# Defect formation energy, maximum shift of a host atom and outward shift of the neighbours of point defects in crystals that contain oxygen

For 15 point defects in crystals that contain oxygen, defect formation energy, maximum shift of a host atom and outward shift of the neighbours were calculated with PET-OMat-S, using UPET.

| crystal | crystal structure | defect | defect formation energy (eV) | max. shift of a host atom (Å) | mean outward shift of neighbours (Å) |
|---|---|---|---|---|---|
| KAlSiO4 | P6_3 | Al vacancy, cell of 41 atoms | 12.866 | 0.409 | 0.29 |
| GaIn3Cu4O8 | P-3m1 | In vacancy (site 2 of 2), cell of 47 atoms | 5.828 | 0.265 | 0.26 |
| YTaO4 | P2/c | Y-on-Ta antisite, cell of 24 atoms | 3.943 | 0.372 | 0.21 |
| BaBe3O4 | P-62c | Be vacancy (3-fold site), cell of 63 atoms | 7.133 | 0.197 | 0.20 |
| In2CuO4 | spinel | Cu vacancy, cell of 27 atoms | 2.820 | 0.182 | 0.17 |
| KLaTi2O6 | P4/mmm | Ti vacancy, cell of 39 atoms | 14.127 | 0.253 | 0.14 |
| InGaZnO4 | R3m | In-on-Ga antisite, cell of 28 atoms | 1.215 | 0.154 | 0.13 |
| Mg2GeSnO6 | R3 | Mg vacancy (site 1 of 2), cell of 39 atoms | 8.366 | 0.203 | 0.11 |
| SiGeO4 | P2_1/c | Ge-on-Si antisite, cell of 36 atoms | 3.062 | 0.090 | 0.08 |
| Cd2GeSnO6 | R3 | Cd vacancy (site 2 of 2), cell of 39 atoms | 4.762 | 0.147 | 0.06 |
| Ag2O3 | Fdd2 | O vacancy (3-fold site), cell of 29 atoms | 0.799 | 0.719 | 0.02 |
| ZrHf3O8 | P-4m2 | Zr-on-Hf antisite (site 1 of 2), cell of 48 atoms | 0.270 | 0.016 | 0.02 |
| CsTeSeO6 | Imma | Cs vacancy, cell of 35 atoms | 4.381 | 0.108 | −0.01 |
| HfO2 | P2_1/c | O vacancy (3-fold site), cell of 23 atoms | 1.155 | 0.126 | −0.03 |
| TiNbO4 | Pmma | Ti-on-Nb antisite, cell of 24 atoms | −2.281 | 0.080 | −0.04 |

The largest outward shift of the neighbours belongs to the Al vacancy in KAlSiO4 (0.29 Å), the smallest to the Ti-on-Nb antisite in TiNbO4 (−0.04 Å). Where the maximum shift of a host atom is larger, the outward shift of the neighbours is usually larger too. The trend fails for the O vacancy in Ag2O3 against the Cu vacancy in In2CuO4. Maximum shift of a host atom: 0.719 Å and 0.182 Å. Outward shift of the neighbours: 0.02 Å and 0.17 Å. So the O vacancy in Ag2O3 has the larger maximum shift of a host atom, yet its outward shift of the neighbours is smaller.